# Point defects in crystals that contain sulfur compared by distance to the site's neighbours and change in volume per atom

The table lists the distance to the site's neighbours and change in volume per atom of 8 point defects in crystals that contain sulfur, calculated with r2SCAN in VASP 6.6.1.

```
crystal    crystal structure                      defect  mean distance to neighbours (Å)  change in volume (%)
BaAg2SnS4               I222  Bi-doped, cell of 32 atoms                             2.67                  0.42
Mg6ZnS7                 R-3m                    16.7% Al                             2.51                 −0.32
ZnS                   P6_3mc                      25% Sb                             2.79                  9.58
Li3NbS4                P-43m                    16.7% Ga                             2.71                  6.01
MgCdS2O8                Amm2                     12.5% N                             1.57                 −0.67
LaCuSO                P4/nmm  Se-doped, cell of 32 atoms                             2.54                  1.01
Cd4SeS3                 P3m1                      25% In                             2.61                  4.12
ZnCu2GeS4              I-42m                    12.5% Cl                             2.54                  3.75
```

The largest distance to the site's neighbours belongs to ZnS with 25% Sb, at 2.79 Å, and the smallest distance to the site's neighbours to MgCdS2O8 with 12.5% N, at 1.57 Å. As a tendency, the change in volume per atom is larger where the distance to the site's neighbours is larger. The tendency does not hold for Bi-doped BaAg2SnS4 against ZnCu2GeS4 with 12.5% Cl. With a distance to the site's neighbours of 2.67 Å against 2.54 Å, Bi-doped BaAg2SnS4 still has a change in volume per atom of 0.42 %, which is smaller than the 3.75 % of ZnCu2GeS4 with 12.5% Cl.